## Point defects in crystals that contain nitrogen and their outward shift of the neighbours, maximum gap near the Fermi level and maximum shift of a host atom

The table holds calculated outward shift of the neighbours, maximum gap near the Fermi level and maximum shift of a host atom. It covers 11 point defects in crystals that contain nitrogen. The calculations used r2SCAN in the unnamed plane-wave code.

| crystal | crystal structure | defect | mean outward shift of neighbours (Å) | max. gap near the Fermi level (eV) | max. shift of a host atom (Å) |
|---|---|---|---|---|---|
| ScAlN2 | P4/mmm | Al vacancy, cell of 31 atoms | 0.2 | 1.1 | 0.248 |
| Ga4PN3 | P-43m | N-on-P antisite, cell of 64 atoms | -0.2 | 0.3 | 0.239 |
| AlGaIn2N4 | I-4 | N vacancy, cell of 31 atoms | 0.0 | 1.7 | 0.226 |
| Sc3Al2GaN6 | R3 | Sc vacancy, cell of 23 atoms | 0.0 | 1.5 | 0.161 |
| AlGaInN3 | Cm | In vacancy (site 1 of 2), cell of 23 atoms | 0.1 | 0.6 | 0.160 |
| HC2N3 | Cmc2_1 | H vacancy, cell of 47 atoms | 0.1 | 3.6 | 0.150 |
| GaAlN2 | R-3m | N vacancy, cell of 51 atoms | 0.0 | 2.6 | 0.103 |
| Sc3Ga2InN6 | Cm | Sc-on-Ga antisite (site 1 of 2), cell of 24 atoms | 0.0 | 1.6 | 0.084 |
| YSc2In2N5 | C2/m | Sc-on-In antisite, cell of 30 atoms | -0.1 | 1.7 | 0.082 |
| Al2GaN3 | Cmc2_1 | Ga-on-Al antisite (site 2 of 2), cell of 48 atoms | 0.0 | 3.8 | 0.054 |
| Zr4BrN4Cl3 | – | Br-on-Cl antisite (site 2 of 2), sheet, cell of 36 atoms | 0.0 | 2.2 | 0.036 |

There is a negative tendency. Where the maximum gap near the Fermi level is larger, the maximum shift of a host atom is mostly smaller. Not every pair fits. For the H vacancy in HC2N3 the maximum gap near the Fermi level is 3.6 eV and the maximum shift of a host atom is 0.150 Å. For the Sc-on-In antisite in YSc2In2N5 they are 1.7 eV and 0.082 Å. The maximum shift of a host atom of the H vacancy in HC2N3 is larger, although its maximum gap near the Fermi level is larger.

The tendency also fails for the N vacancy in AlGaIn2N4 compared with the In vacancy in AlGaInN3. The N vacancy in AlGaIn2N4 has the larger maximum gap near the Fermi level (1.7 eV against 0.6 eV). Its maximum shift of a host atom is nevertheless larger (0.226 Å against 0.160 Å). Of all entries, the Ga-on-Al antisite in Al2GaN3 has the largest maximum gap near the Fermi level: 3.8 eV. At the other end is the N-on-P antisite in Ga4PN3, with 0.3 eV.